Computed minimum optical phonon frequency, bulk modulus and effective electron mass, crystals that contain selenium

Calculations with rev-vdW-DF2 in VASP 6.6.1 gave the minimum optical phonon frequency, bulk modulus and effective electron mass of the 13 crystals that contain selenium in this table.

```json
[
  {"crystal": "PtSnSe2S2", "structure": "Cm", "min. optical phonon at Γ (cm⁻¹)": 81.8, "bulk modulus (GPa)": 37, "electron mass (mₑ)": 0.4},
  {"crystal": "SnSe2", "structure": "CdI2 type", "min. optical phonon at Γ (cm⁻¹)": 119.7, "bulk modulus (GPa)": 32, "electron mass (mₑ)": 0.3},
  {"crystal": "Ge3Te2Se", "structure": "P3m1", "min. optical phonon at Γ (cm⁻¹)": 60.4, "bulk modulus (GPa)": 38, "electron mass (mₑ)": 0.3},
  {"crystal": "W3TeSe2S3", "structure": "Cm", "min. optical phonon at Γ (cm⁻¹)": 101.2, "bulk modulus (GPa)": 53, "electron mass (mₑ)": 0.6},
  {"crystal": "HfSeS", "structure": "P3m1", "min. optical phonon at Γ (cm⁻¹)": 106.6, "bulk modulus (GPa)": 36, "electron mass (mₑ)": 0.5},
  {"crystal": "SnSe", "structure": "Pnma", "min. optical phonon at Γ (cm⁻¹)": 28.4, "bulk modulus (GPa)": 30, "electron mass (mₑ)": 0.1},
  {"crystal": "HfSe2", "structure": "CdI2 type", "min. optical phonon at Γ (cm⁻¹)": 94.1, "bulk modulus (GPa)": 35, "electron mass (mₑ)": 0.4},
  {"crystal": "Sn2H2Se", "structure": "C2/m", "min. optical phonon at Γ (cm⁻¹)": 30.4, "bulk modulus (GPa)": 16, "electron mass (mₑ)": 0.3},
  {"crystal": "Al2TeSe", "structure": "P6_3mc", "min. optical phonon at Γ (cm⁻¹)": 19.0, "bulk modulus (GPa)": 27, "electron mass (mₑ)": 0.4},
  {"crystal": "HfPtSe2S2", "structure": "Pm", "min. optical phonon at Γ (cm⁻¹)": 74.0, "bulk modulus (GPa)": 38, "electron mass (mₑ)": 0.5},
  {"crystal": "Ge4TeSe3", "structure": "Pm", "min. optical phonon at Γ (cm⁻¹)": 19.9, "bulk modulus (GPa)": 27, "electron mass (mₑ)": 0.2},
  {"crystal": "Hf2Se3S", "structure": "P3m1", "min. optical phonon at Γ (cm⁻¹)": 22.4, "bulk modulus (GPa)": 36, "electron mass (mₑ)": 0.5},
  {"crystal": "Ga2TeSe", "structure": "P3m1", "min. optical phonon at Γ (cm⁻¹)": 22.5, "bulk modulus (GPa)": 27, "electron mass (mₑ)": 0.1}
]
```

As a tendency, the bulk modulus is higher where the effective electron mass is larger. Sn2H2Se breaks this tendency: its effective electron mass is larger than that of SnSe (0.3 mₑ against 0.1 mₑ), yet its bulk modulus is lower (16 GPa against 30 GPa). The tendency fails for HfSeS and Ge3Te2Se too. With 0.5 mₑ against 0.3 mₑ, the effective electron mass of HfSeS is larger, yet its bulk modulus, 36 GPa, is lower than the 38 GPa found for Ge3Te2Se. The bulk modulus ranges from 16 GPa for Sn2H2Se to 53 GPa for W3TeSe2S3.